The table lists 10 crystals that contain magnesium with their density and band gap. All values come from PBEsol calculations run in Quantum ESPRESSO 7.5.

```
crystal             density (g/cm³)  band gap (eV)
MgPd (CsCl type)              7.022            0.0
MgIn3 (Cmmm)                  6.389            0.0
Mg2NiAgSb2 (P-4m2)            6.276            0.0
YMgRu (Cmcm)                  6.056            0.0
MgZn2 (C2/c)                  5.375            0.0
MgZn2Te3 (P3m1)               5.023            1.3
MgZn2SeS2 (I-4m2)             3.876            1.9
Mg6AsP3 (R-3m)                2.381            0.5
CaYMg4 (P-6m2)                2.378            0.0
MgS (P4_2/mnm)                1.991            3.3
```

In the table, MgPd has the highest density. That value is 7.022 g/cm³. At the other end sits MgS, with 1.991 g/cm³. The band gap and the density tend to go opposite ways. A larger band gap usually comes with a lower density. There can be exceptions. MgZn2Te3 and CaYMg4 break the pattern. The band gap of MgZn2Te3 is larger: 1.3 eV against 0.0 eV. But its density is higher: 5.023 g/cm³ against 2.378 g/cm³.